Band gaps in a set of crystals of space group R3m that contain selenium

Here are 8 crystals of space group R3m that contain selenium. The columns show band gaps. These are calculated values. The method is r2SCAN, and the program is the unnamed code. Before these calculations, the structures were relaxed. The method for that step was PBEsol. The atomic mass values are not results of the calculations. They follow from the composition in the formula. Some crystals in this list exist only on paper. Whether the others can all be made is not shown by these calculations.

```
crystal      band gap (eV)  mean atomic mass (u)
Zn2Hg3Te4Se           0.00                   132
ZnHg4Te4Se            0.00                   146
InCuSe2               0.00                    84
GeSnSeS               0.17                    76
ZnCdTeSe              1.25                    96
Hg5Te2Se2S            0.00                   145
ZnHgTeSe              0.16                   118
Zn5Se2S3              2.15                    58
```

- Compare the band gap with the mean atomic mass. Crystals with a larger band gap mostly have a lower mean atomic mass. This is a tendency, not a rule.
- An exception is ZnHgTeSe compared with InCuSe2. Its band gap is larger: 0.16 eV versus 0.00 eV. Its mean atomic mass is higher: 118 u versus 84 u.
- Split the table into two groups. The 4 crystals that contain mercury have a mean band gap of 0.04 eV. The rest average 0.89 eV.